## Calculated density and maximum atomic spin moment of crystals that contain oxygen

VASP calculations with r2SCAN+D3(BJ) provided the density and maximum atomic spin moment of the 10 crystals that contain oxygen in the table.

| crystal | density (g/cm³) | max. spin moment of an atom (μB) |
|---|---|---|
| CuPbH12N2O6 (P-1) | 3.95 | 0.639 |
| CuGeH12N2O6 (P-1) | 2.96 | 0.644 |
| CuSe2O5 (C2/c) | 4.62 | 0.648 |
| CuH4Cl2O2 (Pmna) | 2.67 | 0.659 |
| Al2CuO4 (spinel) | 4.63 | 0.667 |
| CuAs2O4 (P4_2/mbc) | 4.56 | 0.674 |
| MoO2 (fluorite) | 7.14 | 1.824 |
| MoO2 (rutile) | 6.22 | 1.857 |
| Nd2TeO2 (P-3m1) | 7.18 | 2.688 |
| Gd2CuO4 (I4/mmm) | 8.30 | 6.746 |

The table shows a tendency for the density to rise with the maximum atomic spin moment. Although CuH4Cl2O2 has a larger maximum atomic spin moment than CuPbH12N2O6 (0.659 μB and 0.639 μB), its density of 2.67 g/cm³ is lower than the 3.95 g/cm³ of CuPbH12N2O6. The maximum atomic spin moment is largest for Gd2CuO4, at 6.746 μB, and smallest for CuPbH12N2O6, at 0.639 μB.